Table of formation energy, maximum zone-centre phonon frequency without LO shift, electronic permittivity and static permittivity for crystals with the half-Heusler structure

Each row is one of 7 crystals with the half-Heusler structure. The columns give the formation energy, maximum zone-centre phonon frequency without LO shift, electronic permittivity and static permittivity. These are calculated values, obtained with LDA in Quantum ESPRESSO.

```
crystal  formation energy (eV/atom)  max. phonon at Γ, no LO shift (cm⁻¹)  electronic relative permittivity  static relative permittivity
SrHF                         -2.445                                   871                              2.89                           7.7
CaHF                         -2.470                                   944                              3.00                           8.2
BaHF                         -2.351                                   781                              3.03                           8.8
MgHF                         -1.938                                  1045                              3.01                          10.5
HfPtGe                       -1.020                                   186                             16.83                          20.1
ZrPtGe                       -1.050                                   218                             17.15                          20.6
TiPtGe                       -0.914                                   254                             19.10                          23.7
```

TiPtGe has the highest formation energy in the table, -0.914 eV/atom. CaHF has the lowest formation energy, -2.470 eV/atom. As a rule of thumb, a higher static permittivity comes with a higher formation energy in this table. Some crystals do not follow it. One exception is CaHF. It has a higher static permittivity than SrHF (8.2 against 7.7), but its formation energy is lower (-2.470 eV/atom against -2.445 eV/atom). The 3 crystals that contain germanium have a mean formation energy of -0.995 eV/atom. The others have a mean of -2.301 eV/atom. Going down the group for one element, the formation energy changes direction along the way: MgHF -1.938 eV/atom, CaHF -2.470 eV/atom, SrHF -2.445 eV/atom, BaHF -2.351 eV/atom.